The table lists the maximum gap near the Fermi level and maximum atomic spin moment of 6 point defects in crystals that contain arsenic, which I calculated with r2SCAN+rVV10 in VASP 6.6.1. Before these calculations, the structures were relaxed with PBEsol.

```
crystal	crystal structure	defect	max. gap near the Fermi level (eV)	max. spin moment of an atom (μB)
Al2AsP	R3m	P vacancy, +1.2% biaxial strain in the (0001) plane, cell of 27 atoms	1.1	0.1
NaAsF6	R-3	Si-doped, cell of 32 atoms	5.8	0.2
K4ZnAsP	R3m	Li-doped, cell of 28 atoms	1.1	0.2
B3SbAs2	P3m1	As vacancy (site 1 of 2), cell of 23 atoms	1.0	0.3
CdAs2O6	P-31m	As vacancy, cell of 26 atoms	0.9	0.6
KCrAs2S7	C2	Br-doped, cell of 33 atoms	0.4	2.9
```

Crystals with a larger maximum gap near the Fermi level mostly have a smaller maximum atomic spin moment. Compared with the P vacancy in Al2AsP, Si-doped NaAsF6 has a larger maximum gap near the Fermi level (5.8 eV against 1.1 eV) and still a maximum atomic spin moment that is larger (0.2 μB against 0.1 μB). At the top of the range in maximum gap near the Fermi level is Si-doped NaAsF6 with 5.8 eV, at the bottom Br-doped KCrAs2S7 with 0.4 eV.